### Change in volume per atom and distance to the site's neighbours of point defects in crystals that contain lithium from calculation

For 6 point defects in crystals that contain lithium, the change in volume per atom and distance to the site's neighbours given below were calculated with r2SCAN+D3(BJ) using the unnamed code.

| crystal | crystal structure | defect | change in volume (%) | mean distance to neighbours (Å) |
|---|---|---|---|---|
| LiTaO3 | R3c | 25% Te | 1.17 | 2.0449 |
| Li2O | antifluorite | H-doped, cell of 48 atoms | 2.07 | 2.0781 |
| NaLiNb2O6 | R3 | F-doped, cell of 40 atoms | 0.48 | 2.2281 |
| LiNbO3 | R3c | 25% Cu | 1.58 | 2.3574 |
| Li7TaO6 | R3 | Se-doped, cell of 56 atoms | 4.36 | 2.3736 |
| LiMg7 | P-6m2 | 11.1% Zr | 0.37 | 3.1346 |

Sorting the crystals by distance to the site's neighbours gives no clear pattern in their change in volume per atom. The distance to the site's neighbours ranges from 2.0449 Å for LiTaO3 with 25% Te to 3.1346 Å for LiMg7 with 11.1% Zr.